For 6 crystals of space group R3m we calculated the minimum direct gap and lattice parameter a with HSE06+D3(BJ) in VASP 6.6.1, and the results are in the table below. The mean atomic mass is simply derived from the formula, so it does not depend on the calculations.

| crystal | mean atomic mass (u) | minimum direct gap (eV) | a (Å) |
|---|---|---|---|
| InSe | 96.9 | 1.1 | 3.980 |
| InS | 73.4 | 1.7 | 3.836 |
| TiO2 | 26.6 | 2.7 | 2.845 |
| WO2 | 71.9 | 2.3 | 2.800 |
| MoO2 | 42.6 | 2.3 | 2.782 |
| CrO2 | 28.0 | 2.1 | 2.573 |

The largest minimum direct gap in the table belongs to TiO2 (2.7 eV), the smallest minimum direct gap to InSe (1.1 eV). On the whole, the mean atomic mass and the minimum direct gap move in opposite directions: a higher mean atomic mass tends to come with a smaller minimum direct gap. WO2 and CrO2 do not follow this. The mean atomic mass of WO2 is higher (71.9 u versus 28.0 u), but its minimum direct gap of 2.3 eV is larger than the 2.1 eV of CrO2.